We report the volume per atom, Poisson's ratio and elastic constant C11 of 10 crystals that contain oxygen. All values were computed with AM05 in SIESTA.

```
crystal                    volume per atom (Å³)  Poisson's ratio  C11 (GPa)
GeO2 (rutile)                              9.70             0.27      244.3
ZrO2 (P4_2/nmc)                           11.18             0.32      378.4
Ba2TaAlO6 (Fm-3m)                         12.66             0.24      278.4
SiCO4 (F-43m)                             13.61             0.34      220.0
SrSnO3 (cubic perovskite)                 13.72             0.23      307.2
CaO (rock salt)                           13.74             0.21      222.0
CsLiCrO4 (F-43m)                          19.20             0.40       38.5
CsLiMoO4 (F-43m)                          21.43             0.39       40.2
CsLiWO4 (F-43m)                           21.51             0.39       41.7
SnSiO4 (F-43m)                            23.04             0.43      113.5
```

SnSiO4 has the highest Poisson's ratio in the table, at 0.43. CaO has the lowest, at 0.21. In most cases, the crystals with a higher Poisson's ratio have a lower elastic constant C11. The trend does not hold for ZrO2 and CaO. ZrO2 has a Poisson's ratio of 0.32, which is higher than the 0.21 of CaO. Its elastic constant C11 of 378.4 GPa is still higher than the 222.0 GPa of CaO. The mean Poisson's ratio is 0.39 over the 3 crystals that contain caesium. It is 0.29 over the remaining crystals. Such calculations leave open whether each of these crystals can be made. Some are so far known only on paper.